Below are 8 crystals of space group Pmm2 that contain bromine. For each one the table gives the lattice parameter a and density, as calculated with rVV10 in the unnamed plane-wave code.

| crystal | a (Å) | density (g/cm³) |
|---|---|---|
| CrCoS2Br2 | 3.500 | 4.4 |
| GaNiS2Br2 | 3.512 | 4.4 |
| CrGaS2Br2 | 3.600 | 4.1 |
| TiCrBr2O2 | 3.409 | 4.4 |
| TiGaS2Br2 | 3.612 | 4.0 |
| MnFePBr | 3.352 | 4.9 |
| AlGaS2Br2 | 3.568 | 3.8 |
| ThCa2HfBr12 | 4.007 | 5.2 |

Of all entries, ThCa2HfBr12 has the largest lattice parameter a at 4.007 Å, and MnFePBr has the smallest lattice parameter a at 3.352 Å. For these crystals, density and lattice parameter a do not follow each other in any clear way.